Crystals of two elements: bulk modulus, shear modulus, band gap and elastic constant C44

This section reports bulk modulus, shear modulus, band gap and elastic constant C44 of 13 crystals of two elements, computed with rSCAN in VASP.

```
crystal   structure  bulk modulus (GPa)  shear modulus (GPa)  band gap (eV)  C44 (GPa)
Si2Ge      I4_1/amd               89.41                   66          0.643      78.53
SnO2         rutile              216.34                  100          1.732     101.80
TiN       rock salt              311.72                  201          0.000     173.53
AlN        wurtzite              213.89                  135          4.965     125.33
VN        rock salt              343.38                  176          0.000     139.97
HfN       rock salt              293.68                  173          0.000     131.09
PbS       rock salt               60.22                   33          0.664      21.05
TiPt3    Cu3Au type              257.94                  116          0.000     147.14
HfRu      CsCl type              211.71                  108          0.000      85.58
ZrAs      rock salt              125.96                   69          0.000      41.04
ZrN       rock salt              265.59                  161          0.000     128.22
HfPt      CsCl type              195.12                   36          0.000      47.17
TiPd3    Cu3Au type              200.66                   95          0.000     119.83
```

At the upper end of the elastic constant C44 range is TiN with 173.53 GPa. At the lower end is PbS with 21.05 GPa. A higher elastic constant C44 mostly goes with a higher bulk modulus in this set. The tendency does not hold for TiPt3 compared with HfN. With a higher elastic constant C44 (147.14 GPa, against 131.09 GPa for HfN), TiPt3 has a lower bulk modulus, 257.94 GPa against 293.68 GPa. No monotonic change of the elastic constant C44 is found in the series TiN 173.53 GPa, ZrN 128.22 GPa, HfN 131.09 GPa. The 5 crystals that contain nitrogen have a mean elastic constant C44 of 139.63 GPa. For the others the mean is 80.27 GPa.